## The ionisation energy, mean nearest-neighbour distance, surface energy and band gap of films with (100) faces from calculation

For each of 8 films with (100) faces, we calculated the ionisation energy, mean nearest-neighbour distance, surface energy and band gap with PBEsol, using GPAW, and the results are collected in the table below.

```
crystal,crystal structure,film,ionisation energy (eV),mean nearest-neighbour distance (Å),surface energy (J/m²),band gap (eV)
SnPb2TeSe2(100),Imm2,4.4 Å,4.560,2.810,0.24,0.948
In2CuPS2(100),I-4m2,8.0 Å,4.853,2.381,0.56,0.324
Ga2InAs3(100),Imm2,8.2 Å,4.965,2.480,0.61,0.993
In3As2P(100),Imm2,8.5 Å,5.018,2.557,0.58,0.988
TeSe5(100),C2,21.1 Å,5.484,2.460,0.36,0.445
ZnCd4Se3S2(100),Imm2,8.3 Å,5.836,2.442,0.37,1.574
SnO2(100),rutile,7.1 Å,8.004,2.024,1.30,1.682
GeO2(100),P4_32_12,10.0 Å,8.315,1.770,0.46,3.073
```

The band gap is largest for GeO2(100) (3.073 eV) and smallest for In2CuPS2(100) (0.324 eV). A larger band gap and a higher ionisation energy tend to go together in these crystals, even if not every crystal fits the pattern.

Look at Ga2InAs3(100) and TeSe5(100) to see that the rule is not strict: Ga2InAs3(100) has a larger band gap (0.993 eV against 0.445 eV), but a lower ionisation energy (4.965 eV against 5.484 eV). Averaged over the 3 crystals that contain indium, the band gap is 0.768 eV. For the remaining crystals the average is 1.544 eV.